# A survey of effective hole mass and elastic constant C12 in crystals of two elements

The table below lists the calculated effective hole mass and elastic constant C12 of 9 crystals of two elements, obtained with HSE06 in the unnamed code.

```
crystal     structure  hole mass (mₑ)  C12 (GPa)
Mg2C     antifluorite           0.371      -0.66
Na3P        ReO3 type           1.324       0.70
Be2C     antifluorite           0.286      13.35
ZnTe              R3m           0.252      33.86
ZnSe              R3m           0.310      46.07
MgS          wurtzite           0.704      49.45
ZnS               R3m           0.434      55.77
ZnS          wurtzite           0.441      55.96
Au3N        ReO3 type           0.195      67.63
```

We find no consistent pattern linking the elastic constant C12 to the effective hole mass in this table. The series ZnS (R3m) 55.77 GPa, ZnSe 46.07 GPa, ZnTe 33.86 GPa shows the elastic constant C12 dropping steadily as one element moves down its group. The elastic constant C12 spans from -0.66 GPa for Mg2C up to 67.63 GPa for Au3N. Splitting the table helps here: the 3 crystals that contain sulfur average 53.73 GPa in elastic constant C12, the remaining ones 26.82 GPa.